The values in the table below are the Fermi velocity and density of states near the Fermi level of 7 crystals of three elements, calculated with TM using VASP. I should add that the structures used here had already been relaxed with r2SCAN.

```
crystal  structure  mean Fermi velocity (×10⁵ m/s)  DOS within 0.2 eV of the Fermi level (states/eV per atom)
NiCu2Pt     P4/mmm                             2.8                                                      1.192
BaPdAs       P-6m2                             4.6                                                      0.604
TiAlN2        R-3m                             5.0                                                      0.328
AlNiCu2     P4/mmm                             5.5                                                      0.465
TaAlCu2     P4/mmm                             6.0                                                      0.479
InNiCu2     P4/mmm                             6.0                                                      0.478
ZnNiCu2     P4/mmm                             6.6                                                      0.279
```

The density of states near the Fermi level tends to move opposite to the Fermi velocity, in the sense that crystals whose Fermi velocity is higher mostly have a lower density of states near the Fermi level. An example that does not follow the pattern is TaAlCu2, whose Fermi velocity of 6.0 ×10⁵ m/s exceeds the 5.0 ×10⁵ m/s of TiAlN2, while the density of states near the Fermi level of TaAlCu2 (0.479 states/eV per atom) is higher than that of TiAlN2 (0.328 states/eV per atom). Of all the crystals in the table, NiCu2Pt has the highest density of states near the Fermi level, at 1.192 states/eV per atom, while ZnNiCu2 has the lowest, at 0.279 states/eV per atom.